# Change in volume per atom and maximum gap near the Fermi level for point defects in crystals that contain fluorine

This table holds change in volume per atom and maximum gap near the Fermi level of 7 point defects in crystals that contain fluorine. None of it is measured. I calculated everything with PBEsol in VASP.

| crystal | crystal structure | defect | change in volume (%) | max. gap near the Fermi level (eV) |
|---|---|---|---|---|
| SrCaF4 | R-3m | Lu-doped, cell of 24 atoms | 1.758 | 6.2 |
| BaF2 | fluorite | Y-doped, cell of 24 atoms | −4.031 | 5.9 |
| CaF2 | I4/mmm | 25% O, −2% biaxial strain in the (001) plane | 3.209 | 5.5 |
| CaPbF4 | R-3m | Al-doped, −1% biaxial strain in the (0001) plane, cell of 24 atoms | −0.120 | 3.8 |
| KZnF3 | cubic perovskite | Na-doped, cell of 40 atoms | −0.612 | 3.6 |
| MgF2 | P4_2/mnm | Se-doped, −1% biaxial strain in the (001) plane, cell of 24 atoms | 5.665 | 3.1 |
| CsCdF3 | cubic perovskite | Ba-doped, cell of 40 atoms | 0.855 | 3.1 |

The change in volume per atom ranges from −4.031 % for Y-doped BaF2 to 5.665 % for Se-doped MgF2. The change in volume per atom does not track the maximum gap near the Fermi level here, as far as I can see.